**Crystals of space group P4/mmm: formation energy and mean nearest-neighbour distance**

For 9 crystals of space group P4/mmm, the table lists formation energy and mean nearest-neighbour distance as calculated at the r2SCAN level in the unnamed plane-wave code.

\begin{tabular}{lrr}
\hline
crystal & formation energy (eV/atom) & mean nearest-neighbour distance (Å) \\
\hline
Y2ScAlO6 & -3.4134 & 2.0306 \\
SrSc2TiO6 & -2.7714 & 2.1246 \\
LiInO & -1.2345 & 2.1524 \\
TiAl5Rh & -0.6117 & 2.5759 \\
InPt5Si & -0.6018 & 2.5491 \\
Al2Pd9Ge & -0.5242 & 2.7352 \\
La2MgTlAg4 & -0.2720 & 3.1153 \\
Nb4WMo5 & -0.1177 & 2.7701 \\
PtRhIr2 & 0.2483 & 2.6393 \\
\hline
\end{tabular}

The mean nearest-neighbour distance ranges from 2.0306 Å for Y2ScAlO6 to 3.1153 Å for La2MgTlAg4. Where the mean nearest-neighbour distance is larger, the formation energy tends to be higher too.

La2MgTlAg4 goes against this. Its mean nearest-neighbour distance is larger than that of PtRhIr2 (3.1153 Å against 2.6393 Å), yet its formation energy is lower (-0.2720 eV/atom against 0.2483 eV/atom). Although the mean nearest-neighbour distance of SrSc2TiO6 (2.1246 Å) is close to that of LiInO (2.1524 Å), their values of formation energy, -2.7714 eV/atom and -1.2345 eV/atom, are well separated. I cannot tell from these calculations whether every crystal listed can be made, and some are known only on paper.